# Films with (010) faces: density of states near the Fermi level and work function

The table below lists the density of states near the Fermi level and work function of 6 films with (010) faces, as calculated with r2SCAN in GPAW 26.7.0. The atomic positions and cell shapes had been optimized beforehand with PBEsol.

| crystal | crystal structure | film | DOS within 0.2 eV of the Fermi level (states/eV per atom) | work function (eV) |
|---|---|---|---|---|
| TaWSi2Ge2(010) | Amm2 | 9.3 Å | 0.5 | 4.257 |
| SiGeP2(010) | Cm | 8.6 Å | 0.2 | 5.075 |
| GeC3N4(010) | – | 11 Å, Ge at the surface | 0.2 | 4.932 |
| TaAl2Pt(010) | Pmc2_1 | 11.3 Å | 0.7 | 4.061 |
| TaNb2C3(010) | Immm | 8.9 Å | 0.4 | 3.450 |
| Ba3Al2Si2(010) | Immm | 7.5 Å | 0.7 | 3.206 |

A higher density of states near the Fermi level is usually accompanied by a smaller work function in this table. Not every crystal fits. TaWSi2Ge2(010) has a higher density of states near the Fermi level than TaNb2C3(010) (0.5 states/eV per atom against 0.4 states/eV per atom), but a larger work function (4.257 eV against 3.450 eV).